Films with (11-20) faces and their ionisation energy, electron affinity and band gap

We use Quantum ESPRESSO with WC to calculate the ionisation energy, electron affinity and band gap of 12 films with (11-20) faces. The table shows the results. Before these calculations, we relax the crystal structures with PBE.

```
crystal	crystal structure	film	ionisation energy (eV)	electron affinity (eV)	band gap (eV)
MgCd2Te3(11-20)	P3m1	9.3 Å	5.529	3.87	1.663
TiSiC2(11-20)	R3m	9.6 Å	4.253	3.51	0.747
Al2GaP3(11-20)	P3m1	7.8 Å	5.629	4.34	1.289
ScAlN2(11-20)	P3m1	10.0 Å	4.285	2.07	2.212
SrMg2N2(11-20)	P-3m1	7.3 Å	3.401	2.71	0.687
ZnCdO2(11-20)	P3m1	6.9 Å	5.874	4.99	0.881
Sc2CS(11-20)	P3m1	5.7 Å	3.534	2.47	1.063
B2PN(11-20)	P3m1	8.7 Å	4.741	3.94	0.802
Al5As4P(11-20)	R3m	4.0 Å	5.721	3.77	1.953
CdPbTeSe(11-20)	R3m	4.4 Å	5.267	3.30	1.968
GaInSb2(11-20)	R3m	9.1 Å	4.617	4.02	0.595
Al4TeSeC2(11-20)	–	7 Å, Se at the surface	4.974	4.07	0.900
```

Most crystals follow one pattern here: the higher the ionisation energy, the larger the electron affinity. Al5As4P(11-20) does not follow this trend. Its ionisation energy is higher than that of Al4TeSeC2(11-20) (5.721 eV against 4.974 eV), but its electron affinity is smaller (3.77 eV against 4.07 eV).

CdPbTeSe(11-20) and GaInSb2(11-20) also break the trend. The ionisation energy of CdPbTeSe(11-20) is higher (5.267 eV versus 4.617 eV), yet CdPbTeSe(11-20) has a smaller electron affinity, 3.30 eV against 4.02 eV. The mean electron affinity is 2.91 eV for the 3 crystals that contain nitrogen, compared with 3.82 eV for the rest of the table. With an ionisation energy of 4.253 eV for TiSiC2(11-20) and 4.285 eV for ScAlN2(11-20), the two crystals are almost equal in this respect, yet the electron affinity is 3.51 eV for TiSiC2(11-20) and 2.07 eV for ScAlN2(11-20).